Here we look at 9 crystals of the WC type. For each one, MACE-MPA-0 calculations in MACE 0.3.16 gave the lattice parameter c and formation energy shown in the table.

```
crystal  c (Å)  formation energy (eV/atom)
TiN      2.694                       -1.47
HfN      2.873                       -1.40
ZrN      2.910                       -1.37
YTe      4.016                       -1.36
IrMo     4.448                       -0.20
VAl      4.421                       -0.13
HfCr     4.249                        0.42
CoAg     4.598                        0.45
SnC      2.999                        1.54
```

- Compare the lattice parameter c and formation energy columns: a larger lattice parameter c tends to go with a higher formation energy.
- SnC and IrMo break the rule: IrMo has a larger lattice parameter c (4.448 Å against 2.999 Å) and still a lower formation energy (-0.20 eV/atom against 1.54 eV/atom).
- The 3 crystals that contain nitrogen have a mean formation energy of -1.41 eV/atom, the others one of 0.12 eV/atom.